For 10 crystals that contain bismuth I ran PBEsol calculations in GPAW. The table gives the resulting degrees of spin polarisation near the Fermi level. The structures were relaxed beforehand with PBE. The mean atomic mass column comes straight from the formula.

| crystal | structure | degree of spin polarisation (%) | mean atomic mass (u) |
|---|---|---|---|
| BiFeO3 | R3c | 56 | 62.56 |
| AlRuBi2O6 | R3 | 86 | 64.20 |
| ScRuBi2O6 | R3 | 96 | 66.00 |
| Cr3Fe3Bi2 | P-6m2 | 23 | 92.69 |
| Cr3Co3Bi2 | P-6m2 | 24 | 93.84 |
| BaSrCrBiSe6 | F-43m | 47 | 95.98 |
| BaSrFeBiSe6 | F-43m | 17 | 96.36 |
| MnSnBi | Fmmm | 19 | 127.54 |
| Ca2FeMoBi4 | P-4m2 | 19 | 133.48 |
| SrCaMn2Bi4 | P4mm | 27 | 134.19 |

ScRuBi2O6 has the highest degree of spin polarisation near the Fermi level in the table, 96 %. BaSrFeBiSe6 has the lowest, 17 %. Crystals with a higher mean atomic mass mostly have a lower degree of spin polarisation near the Fermi level. SrCaMn2Bi4 and BaSrFeBiSe6 go against this. SrCaMn2Bi4 has the higher mean atomic mass (134.19 u against 96.36 u), yet its degree of spin polarisation near the Fermi level is higher: 27 % against 17 %. I split the table: 3 crystals contain oxygen, with a mean degree of spin polarisation near the Fermi level of 79 %. The rest have a mean of 25 %.